Below are the maximum shift of a host atom and outward shift of the neighbours of 7 point defects in crystals that contain antimony, obtained from SevenNet-l3i5+D3(BJ) calculations in SevenNet.

| crystal | crystal structure | defect | max. shift of a host atom (Å) | mean outward shift of neighbours (Å) |
|---|---|---|---|---|
| BiSb3Se6 | R3m | Bi-on-Se antisite (site 6 of 6), cell of 30 atoms | 0.124 | 0.08 |
| Sb2Te3 | – | Sb-on-Te antisite (3-fold site), sheet, cell of 35 atoms | 0.077 | -0.05 |
| Al3SbAsP | Cm | P-on-Sb antisite, cell of 36 atoms | 0.241 | -0.22 |
| AlGaIn2Sb4 | Cm | Al vacancy, cell of 31 atoms | 0.389 | -0.31 |
| Ga3In2Sb5 | R3m | Ga vacancy (site 2 of 3), cell of 29 atoms | 0.842 | -0.38 |
| In3SbAs2 | P3m1 | As vacancy (site 2 of 4), cell of 35 atoms | 0.987 | -0.48 |
| GaInSbP | P3m1 | Sb vacancy (site 1 of 3), cell of 35 atoms | 0.670 | -0.53 |

At the top of the maximum shift of a host atom scale stands the As vacancy in In3SbAs2 with 0.987 Å, at the bottom the Sb-on-Te antisite in Sb2Te3 with 0.077 Å. Ordered by outward shift of the neighbours, the crystals fall roughly into the reverse order of maximum shift of a host atom.

The Bi-on-Se antisite in BiSb3Se6 is an exception: its outward shift of the neighbours is larger than that of the Sb-on-Te antisite in Sb2Te3 (0.08 Å against -0.05 Å), yet its maximum shift of a host atom is larger (0.124 Å against 0.077 Å). Crystals that contain indium, 4 in number, average 0.722 Å in maximum shift of a host atom, while the remainder average 0.147 Å.